The following table contains the degree of spin polarisation near the Fermi level and net spin moment per atom of 8 crystals of space group P4/mmm. None of the values are measured. They were obtained from calculations with LDA in VASP 6.6.1.

| crystal | degree of spin polarisation (%) | net moment per atom (μB) |
|---|---|---|
| TiAlCo2 | 4 | 0.07 |
| NaMn6ZnN2 | 11 | 0.86 |
| Mn6ZnAgN2 | 15 | 0.87 |
| FeCo2Ni | 18 | 1.42 |
| CoNiC2 | 25 | 0.19 |
| FePd6Sb | 43 | 0.55 |
| Fe5Co3Pd2 | 49 | 1.87 |
| Ba2TiMnO6 | 96 | 0.30 |

The largest net spin moment per atom in the table belongs to Fe5Co3Pd2 (1.87 μB), while TiAlCo2 has the smallest (0.07 μB). Knowing the net spin moment per atom of a crystal in this table does not allow a reliable guess at its degree of spin polarisation near the Fermi level. The 3 crystals that contain iron have a mean net spin moment per atom of 1.28 μB, compared with 0.46 μB for the others.